## Crystals of three elements: calculated shear modulus, transverse speed of sound and volume per atom

Listed below are the calculated shear modulus, transverse speed of sound and volume per atom of 17 crystals of three elements. The calculations were done with Stillinger-Weber in LAMMPS.

```
crystal	structure	shear modulus (GPa)	transverse speed of sound (km/s)	volume per atom (Å³)
Zn3HgSe4	P-43m	27	2.091	24.0
Zn2CdS3	I-4m2	30	2.600	21.3
ZnHg2Te3	Cc	16	1.475	31.8
Hg5TeSe4	Imm2	18	1.459	29.2
Cd5TeS4	R3m	35	2.599	26.5
Zn3HgTe4	P-43m	20	1.761	29.6
Zn2CdS3	P3m1	35	2.801	21.4
Zn3Cd5S8	Cm	34	2.726	22.8
Hg2SeS	Cm	21	1.631	26.6
Cd5Te4Se	Imm2	22	1.916	32.6
Cd4Te3S	Pmm2	23	2.002	31.5
CdHg4Se5	Imm2	21	1.644	28.1
Hg4Te3S	P-43m	16	1.405	31.3
Cd2HgS3	Imm2	35	2.466	24.9
Cd2Hg5S7	R3m	29	2.038	25.0
Zn4CdS5	R3m	29	2.614	20.7
ZnCd3Se4	Pm	31	2.354	26.4
```

Looking down the table, one sees that the volume per atom mostly runs opposite to the transverse speed of sound: crystals with a higher transverse speed of sound usually have a smaller volume per atom. The trend does not hold for Cd5Te4Se and Hg5TeSe4. Although Cd5Te4Se has the higher transverse speed of sound of the two (1.916 km/s against 1.459 km/s), its volume per atom is larger than that of Hg5TeSe4 (32.6 Å³ against 29.2 Å³).